## Band gap and mean nearest-neighbour distance of single layers that contain sulfur

The values in the table are computed ones: the band gap and mean nearest-neighbour distance of 8 single layers that contain sulfur, from PBE+D3(BJ) runs in VASP.

| crystal | band gap (eV) | mean nearest-neighbour distance (Å) |
|---|---|---|
| ReMo2S6 | 0.000 | 2.383 |
| HfTiSe3S | 0.000 | 2.531 |
| Hf4Te2Se3S3 | 0.000 | 2.624 |
| Zr4Te2Se3S3 | 0.000 | 2.643 |
| Ta2NiS5 | 0.000 | 2.343 |
| GaTlTeS | 0.000 | 2.604 |
| Sc2ZnS4 | 0.000 | 2.395 |
| Ti2SeS2 | 0.000 | 2.338 |

The mean nearest-neighbour distance spans the range from 2.338 Å for Ti2SeS2 to 2.643 Å for Zr4Te2Se3S3. We looked for a trend between the mean nearest-neighbour distance and the band gap here and found none worth stating.